Collected here are the minimum optical phonon frequency, density and elastic constant C11 of 13 crystals of space group R-3m. None of the values is taken from experiment, since each was obtained in a PET-OMAD-S calculation with UPET.

```
crystal     min. optical phonon at Γ (cm⁻¹)  density (g/cm³)  C11 (GPa)
AlB12C2                             -176.37             2.61      478.3
NaInS2                               121.18             4.04      101.4
CuInS2                                72.35             4.49       73.8
YCuO2                                139.12             5.09      195.4
NaSbTe2                               69.97             5.34       56.6
LaCuO2                               100.97             5.41      147.3
Y6ScGaN8                              50.25             5.95      304.4
VMoC2                               -106.45             7.50      500.4
MgHfBi2                               81.80             9.70       85.4
Ni3Pb2Se2                             45.53             9.74       86.1
Sr2CdHg4Sn                            28.18             9.88       55.0
Cu2AgPt                               34.43            12.98      268.8
W2SiC                                 92.80            13.56      288.1
```

Sorting the crystals by elastic constant C11 does not bring their minimum optical phonon frequency into any recognizable order. The table below gives the computed phonon frequencies. By convention, an imaginary frequency is entered as a negative number, and its appearance shows that the structure is not stable in this form.